# Crystals of space group I-42d that contain sulfur: elastic constant C33, lattice parameter c and transverse speed of sound

Here are 8 crystals of space group I-42d that contain sulfur with their elastic constant C33, lattice parameter c and transverse speed of sound. The values come from PET-MAD-S 1.6 calculations run in UPET.

| crystal | C33 (GPa) | c (Å) | transverse speed of sound (km/s) |
|---|---|---|---|
| YCuS2 | 95.05 | 12.014 | 1.4 |
| InAgS2 | 59.93 | 11.262 | 1.5 |
| AgGaS2 | 69.92 | 10.342 | 2.1 |
| NaGaS2 | 30.80 | 9.077 | 1.9 |
| GaCuS2 | 104.81 | 10.522 | 2.7 |
| TlAgS2 | 61.20 | 11.656 | 1.4 |
| LiGaS2 | 66.47 | 10.326 | 2.8 |
| ScAgS2 | 64.10 | 11.528 | 1.4 |

Lattice parameter c and transverse speed of sound tend to move in opposite directions here. The crystals with a larger lattice parameter c mostly show a lower transverse speed of sound. Compare GaCuS2 and NaGaS2: GaCuS2 has a lattice parameter c of 10.522 Å and NaGaS2 one of 9.077 Å, so GaCuS2 has the larger lattice parameter c. Its transverse speed of sound is higher, though: 2.7 km/s for GaCuS2, 1.9 km/s for NaGaS2. The 4 crystals that contain gallium have a mean transverse speed of sound of 2.4 km/s, the others one of 1.4 km/s. A similar lattice parameter c doesn't mean a similar transverse speed of sound. AgGaS2 has 10.342 Å and LiGaS2 has 10.326 Å, but their transverse speed of sound comes out at 2.1 km/s and 2.8 km/s.